The table below covers 20 crystals that contain aluminium. For each one it gives the volume per atom, minimum optical phonon frequency and bulk modulus as I computed them with PET-MAD-S 1.6 in UPET.

| crystal | structure | volume per atom (Å³) | min. optical phonon at Γ (cm⁻¹) | bulk modulus (GPa) |
|---|---|---|---|---|
| Y2Sc3AlN6 | C2/m | 11.965 | -125.84 | 178 |
| Y6ScAlN8 | P2/m | 13.524 | -120.35 | 159 |
| Li3Al2Bi2 | C2/m | 23.624 | 14.58 | 27 |
| AlGa2In3Sb6 | P3m1 | 32.039 | 25.76 | 46 |
| Al2In3Sb3As2 | Imm2 | 29.835 | 36.71 | 52 |
| LuTa2AlSe8 | Cm | 26.368 | 40.03 | 54 |
| AlGa3Bi4 | P-43m | 32.218 | 41.35 | 41 |
| Al3Ga3AsP5 | P3m1 | 20.814 | 48.56 | 78 |
| SrLuAl4Ge4 | P2/m | 21.462 | 75.39 | 66 |
| AlInAs2 | P-4m2 | 25.513 | 76.83 | 63 |
| AlCuAg | P3m1 | 14.829 | 78.67 | 102 |
| AlAuS3 | Cc | 20.455 | 82.00 | 41 |
| Al3Pd4Sn | R3 | 15.406 | 100.68 | 139 |
| Al4AsP3 | Pmm2 | 21.094 | 103.77 | 76 |
| Al6Cu3Pt | Pm | 14.969 | 105.74 | 121 |
| AlSbPN | R3m | 18.712 | 106.18 | 79 |
| AlGa3In2N6 | P31m | 12.494 | 123.86 | 173 |
| YSc2AlN4 | Cm | 11.434 | 129.87 | 172 |
| Al7Mo | Pm-3 | 15.697 | 130.82 | 114 |
| HfAl2 | P6/mmm | 17.435 | 149.36 | 118 |

AlGa3Bi4 has the largest volume per atom in the table at 32.218 Å³, and YSc2AlN4 has the smallest volume per atom at 11.434 Å³. As a rough trend, the entries with a larger volume per atom have a lower bulk modulus. I'd point to AlInAs2 and AlAuS3 as one exception. The volume per atom is 25.513 Å³ for AlInAs2 and 20.455 Å³ for AlAuS3, while the bulk modulus is 63 GPa for AlInAs2 and 41 GPa for AlAuS3, so the bulk modulus of AlInAs2 is higher despite its larger volume per atom. The mean volume per atom is 12.308 Å³ among the 3 crystals that contain yttrium, against 21.351 Å³ among those that don't. The negative values in the phonon table are imaginary frequencies, written with a minus sign by convention. They tell me the structure is unstable in this form. As a caveat, this kind of calculation can't tell which of these crystals can be made, and a few exist only on paper.